Calculated defect formation energy, maximum shift of a host atom, outward shift of the neighbours and maximum gap near the Fermi level for point defects in crystals that contain zinc

Calculations with PBE in the unnamed plane-wave code gave the defect formation energy, maximum shift of a host atom, outward shift of the neighbours and maximum gap near the Fermi level of 9 point defects in crystals that contain zinc shown in the table.

<table>
<tr><th>crystal</th><th>crystal structure</th><th>defect</th><th>defect formation energy (eV)</th><th>max. shift of a host atom (Å)</th><th>mean outward shift of neighbours (Å)</th><th>max. gap near the Fermi level (eV)</th></tr>
<tr><td>ZnAlInSe4</td><td>I-4</td><td>Al-on-In antisite, cell of 35 atoms</td><td>-0.8</td><td>0.19</td><td>-0.19</td><td>1.576</td></tr>
<tr><td>MgZn2O3</td><td>Cm</td><td>O vacancy (site 2 of 6), cell of 35 atoms</td><td>4.2</td><td>0.21</td><td>-0.12</td><td>1.771</td></tr>
<tr><td>Zn2SeS</td><td>P3m1</td><td>S-on-Se antisite (site 2 of 2), cell of 32 atoms</td><td>-0.2</td><td>0.09</td><td>-0.08</td><td>1.358</td></tr>
<tr><td>MgZn4O5</td><td>R3m</td><td>O vacancy (site 2 of 5), cell of 29 atoms</td><td>5.2</td><td>0.28</td><td>-0.06</td><td>0.596</td></tr>
<tr><td>Zn2TeSe</td><td>P3m1</td><td>Se-on-Zn antisite (next to 1 Se and 3 Te), cell of 36 atoms</td><td>2.5</td><td>0.36</td><td>0.15</td><td>0.218</td></tr>
<tr><td>ZnHgS2</td><td>Cm</td><td>Hg-on-Zn antisite (site 1 of 3), cell of 36 atoms</td><td>1.4</td><td>0.20</td><td>0.18</td><td>0.409</td></tr>
<tr><td>Zn4Te2SeS</td><td>Cm</td><td>Zn-on-S antisite, cell of 32 atoms</td><td>3.8</td><td>0.52</td><td>0.19</td><td>0.689</td></tr>
<tr><td>ZnHgO2</td><td>P3m1</td><td>O vacancy (1-fold site), cell of 35 atoms</td><td>0.2</td><td>0.44</td><td>0.35</td><td>0.454</td></tr>
<tr><td>CsLaZnTe3</td><td>Cmcm</td><td>Te-on-Zn antisite, cell of 36 atoms</td><td>1.9</td><td>0.53</td><td>0.39</td><td>0.777</td></tr>
</table>

A larger outward shift of the neighbours mostly goes with a larger maximum shift of a host atom. One exception: outward shift of the neighbours is 0.18 Å for the Hg-on-Zn antisite in ZnHgS2 and -0.06 Å for the O vacancy in MgZn4O5, while maximum shift of a host atom is 0.20 Å for the Hg-on-Zn antisite in ZnHgS2 and 0.28 Å for the O vacancy in MgZn4O5, so the maximum shift of a host atom of the Hg-on-Zn antisite in ZnHgS2 is smaller despite its larger outward shift of the neighbours. Among the crystals listed, outward shift of the neighbours is largest for the Te-on-Zn antisite in CsLaZnTe3 and smallest for the Al-on-In antisite in ZnAlInSe4, with 0.39 Å and -0.19 Å respectively.